### Computed volume per atom and formation energy of selected crystals of three elements

For 14 crystals of three elements, the volume per atom and formation energy were calculated with PET-MAD-S 1.6, using UPET, and are listed in the table.

| crystal | structure | volume per atom (Å³) | formation energy (eV/atom) |
|---|---|---|---|
| InB5N6 | Cm | 7.86 | -0.83 |
| Al3BN4 | P3m1 | 9.33 | -1.33 |
| ZrNb3B8 | P6/mmm | 9.54 | -0.86 |
| MgHF | half-Heusler | 9.55 | -1.85 |
| Ti4C3N | R-3m | 10.06 | -1.31 |
| TaNb5N6 | C2/m | 10.81 | -1.17 |
| Zr5SiN8 | I-4 | 13.25 | -1.56 |
| W2MoSi6 | C222 | 13.27 | -0.30 |
| TiWGe2 | Pmm2 | 15.66 | -0.11 |
| TaPtSi2 | Pmn2_1 | 15.84 | -0.41 |
| HfTiSi2 | Pmc2_1 | 15.96 | -0.80 |
| Ti2AlPt | P3m1 | 16.03 | -0.46 |
| CaCu2Sn2 | C2/m | 21.12 | -0.34 |
| AgPS3 | C2/m | 22.12 | -0.27 |

On the whole, the formation energy and the volume per atom rise together: a higher formation energy mostly goes with a larger volume per atom. For InB5N6 and Zr5SiN8, the relation is reversed. The formation energy of InB5N6 is higher (-0.83 eV/atom against -1.56 eV/atom), but its volume per atom is smaller (7.86 Å³ against 13.25 Å³).

A further case is W2MoSi6 compared with HfTiSi2. Although W2MoSi6 has the higher formation energy (-0.30 eV/atom versus -0.80 eV/atom), its volume per atom is smaller, at 13.27 Å³ versus 15.96 Å³. The highest formation energy in the table belongs to TiWGe2, at -0.11 eV/atom, and the lowest to MgHF, at -1.85 eV/atom.